Crystals that contain tin: elastic constant C11 and maximum zone-centre phonon frequency without LO shift

The rows hold 10 crystals that contain tin. Their elastic constant C11 and maximum zone-centre phonon frequency without LO shift are calculated values, obtained with PBEsol in the unnamed code.

<table>
<tr><th>crystal</th><th>structure</th><th>C11 (GPa)</th><th>max. phonon at Γ, no LO shift (cm⁻¹)</th></tr>
<tr><td>InCuSn2</td><td>P4/mmm</td><td>67.87</td><td>135.92</td></tr>
<tr><td>Cs2Sn2O3</td><td>R-3m</td><td>79.59</td><td>647.28</td></tr>
<tr><td>LiAgAuSn</td><td>F-43m</td><td>84.39</td><td>290.07</td></tr>
<tr><td>MgAgSn</td><td>half-Heusler</td><td>88.73</td><td>197.22</td></tr>
<tr><td>InAg2Sn</td><td>P4/mmm</td><td>97.51</td><td>138.81</td></tr>
<tr><td>Ge2Sn3C</td><td>P3m1</td><td>106.18</td><td>525.16</td></tr>
<tr><td>AuPdSnSb</td><td>P3m1</td><td>136.75</td><td>187.27</td></tr>
<tr><td>NiAuSn</td><td>I4/mmm</td><td>166.24</td><td>204.54</td></tr>
<tr><td>Ni5CuSn6</td><td>P-3m1</td><td>168.39</td><td>262.71</td></tr>
<tr><td>NiPt2Sn</td><td>P4/mmm</td><td>304.68</td><td>199.20</td></tr>
</table>

Maximum zone-centre phonon frequency without LO shift and elastic constant C11 show no clear relation in this table.